Crystals of space group I4_1md: band gap, effective hole mass and formation energy

We calculate the band gap, effective hole mass and formation energy of 16 crystals of space group I4_1md with PBE, running VASP, and collect the results in this table. The calculations do not produce the mean atomic mass. We compute it from the formula.

```
crystal  band gap (eV)  hole mass (mₑ)  formation energy (eV/atom)  mean atomic mass (u)
SiPbO4           0.396           1.756                     -1.5243                  49.9
NaBiSO           0.500           0.306                     -0.9135                  70.0
NbNO             1.140           0.500                     -1.7286                  41.0
Bi2TeS2          1.379           1.725                     -0.1016                 121.9
TiSiO4           1.565           1.653                     -2.7502                  23.3
HfGeO4           1.783           1.793                     -2.4996                  52.5
Y2TeS2           1.864           1.675                     -1.5204                  73.9
Au2BrCl          1.991           0.670                     -0.2217                 127.3
SnSiO4           2.115           1.449                     -2.0229                  35.1
HfTiO4           2.331           2.368                     -3.2740                  48.4
TaAlO4           2.620           1.877                     -2.8975                  45.3
YNbO4            2.804           2.048                     -3.0993                  41.0
ScTaO4           3.173           2.286                     -3.1800                  48.3
HfSiO4           3.239           1.804                     -2.9230                  45.1
YTaO4            3.325           2.163                     -3.1978                  55.6
LuTaO4           3.365           2.831                     -3.1650                  70.0
```

The formation energy and the band gap tend to move in opposite directions: a higher formation energy usually comes with a smaller band gap. Au2BrCl breaks the pattern relative to NbNO. Its formation energy is higher (-0.2217 eV/atom against -1.7286 eV/atom), while its band gap is larger (1.991 eV against 1.140 eV). Averaged over the 4 crystals that contain tantalum, the band gap comes to 3.121 eV. The other crystals give a mean of 1.759 eV. The table's largest band gap belongs to LuTaO4 (3.365 eV), its smallest to SiPbO4 (0.396 eV). SiPbO4 and Y2TeS2 have nearly the same formation energy (-1.5243 eV/atom and -1.5204 eV/atom) but clearly different band gaps (0.396 eV and 1.864 eV).